Crystals of space group Cc: calculated bulk modulus, shear modulus and volume per atom

This table collects our PET-MAD-S 1.6+D3(BJ) results for the bulk modulus, shear modulus and volume per atom of 10 crystals of space group Cc. We run all calculations in UPET.

\begin{tabular}{lrrr}
\hline
crystal & bulk modulus (GPa) & shear modulus (GPa) & volume per atom (Å³) \\
\hline
YAlGaN3 & 172.52 & 75 & 12.7 \\
YGaInN3 & 144.18 & 53 & 14.5 \\
TaNbP2 & 171.57 & 102 & 15.6 \\
AlCuSeS & 77.99 & 31 & 19.6 \\
Al3As2P & 73.38 & 43 & 21.8 \\
AlAuSeS & 33.65 & 19 & 22.3 \\
MgAg2GeTeS3 & 47.65 & 16 & 23.7 \\
Hg4Se3S & 22.18 & 10 & 26.7 \\
ZnCdSb3I & 30.47 & 17 & 30.7 \\
GaInSb2 & 46.28 & 24 & 31.4 \\
\hline
\end{tabular}

As a tendency, the table pairs a larger volume per atom with a lower bulk modulus. GaInSb2 and Hg4Se3S go against this tendency: GaInSb2 has the larger volume per atom (31.4 Å³ against 26.7 Å³), yet its bulk modulus is higher, 46.28 GPa against 22.18 GPa.